## Computed values of effective hole mass, elastic constant C44 and mean nearest-neighbour distance for crystals of space group I4/mmm

Calculated values of the effective hole mass, elastic constant C44 and mean nearest-neighbour distance are given below for 8 crystals of space group I4/mmm. They were obtained with PBEsol, using the unnamed code.

| crystal | hole mass (mₑ) | C44 (GPa) | mean nearest-neighbour distance (Å) |
|---|---|---|---|
| YAl4N5 | 0.3 | 178.2 | 1.9768 |
| Sr2SiO4 | 1.1 | 74.7 | 2.0199 |
| Ba3Sc2O6 | 1.4 | 42.7 | 2.1951 |
| Ba3In2O6 | 0.9 | 38.6 | 2.2396 |
| Ba3Lu2O6 | 1.7 | 38.6 | 2.2475 |
| Li5BrCl4 | 1.0 | 23.8 | 2.5053 |
| Ba3Bi2O6 | 0.2 | 16.1 | 2.3056 |
| Ag5BrCl4 | 0.5 | 5.1 | 2.6960 |

In general, a higher elastic constant C44 is accompanied by a smaller mean nearest-neighbour distance, although the relation is not strict. Comparison of Li5BrCl4 with Ba3Bi2O6 shows a departure from this pattern. The elastic constant C44 of Li5BrCl4 is higher (23.8 GPa compared with 16.1 GPa), whereas its mean nearest-neighbour distance is larger (2.5053 Å compared with 2.3056 Å). Among the crystals listed, YAl4N5 has the highest elastic constant C44, at 178.2 GPa, whereas the lowest elastic constant C44, 5.1 GPa, belongs to Ag5BrCl4.